Results for crystals that contain oxygen: volume per atom, minimum optical phonon frequency and formation energy

Listed below are 6 crystals that contain oxygen together with their volume per atom, minimum optical phonon frequency and formation energy, as calculated with SevenNet-l3i5 using SevenNet.

```
crystal              volume per atom (Å³)  min. optical phonon at Γ (cm⁻¹)  formation energy (eV/atom)
Ta2AgHO6 (R3)                       12.95                         -1399.00                       -1.88
TaAlGe2O6 (Fm-3m)                   11.47                          -262.06                       -1.89
Sr3Ti2PbO9 (P4/mmm)                 13.37                          -248.42                       -2.60
Ca2NbBiO6 (I4/m)                    14.49                          -198.14                       -2.33
Ba3HfNb2O9 (P4/mmm)                 14.54                            64.12                       -2.96
Mg2AlGa3O8 (R-3m)                   10.53                           120.69                       -2.34
```

For most pairs of crystals, the one with the higher formation energy has the lower minimum optical phonon frequency. Ca2NbBiO6 and Sr3Ti2PbO9 run against this tendency. Ca2NbBiO6 has the higher formation energy of the two (-2.33 eV/atom and -2.60 eV/atom), while its minimum optical phonon frequency is higher (-198.14 cm⁻¹ and -248.42 cm⁻¹). Ta2AgHO6 and TaAlGe2O6 differ little in formation energy (-1.88 eV/atom and -1.89 eV/atom) but markedly in minimum optical phonon frequency (-1399.00 cm⁻¹ and -262.06 cm⁻¹). Among these crystals, Ta2AgHO6 has the highest formation energy, at -1.88 eV/atom, and Ba3HfNb2O9 the lowest, at -2.96 eV/atom. In the phonon table, negative frequencies denote imaginary modes. An imaginary mode shows that the structure is not stable in this form.